**A look at band gaps in crystals of two elements**

For 15 crystals of two elements, the band gaps shown below come from calculations with HSE06, run in the unnamed plane-wave code. Before these calculations, the crystal structures had been relaxed with PBE. Unlike the other columns, the mean atomic mass needs no calculation, since the formula alone fixes it.

```
crystal  structure  mean atomic mass (u)  band gap (eV)
LaF3          Pnma                    49          9.654
TiO2          Pbca                    27          3.888
Co2O3         R-3c                    33          3.573
SnC            R3m                    65          1.492
CsAu     CsCl type                   165          1.291
SiGe          R-3m                    50          0.985
SiGe3        P-4m2                    61          0.768
RuSi         P2_13                    65          0.763
YbO      rock salt                    95          0.508
TaN        WC type                    97          0.000
CoSi         P2_13                    44          0.000
GaAs     NiAs type                    72          0.000
VN       rock salt                    32          0.000
CoF3          R-3c                    29          0.000
Cr3Se4        C2/m                    67          0.000
```

Whatever connection there may be between band gap and mean atomic mass, it does not show up in these numbers.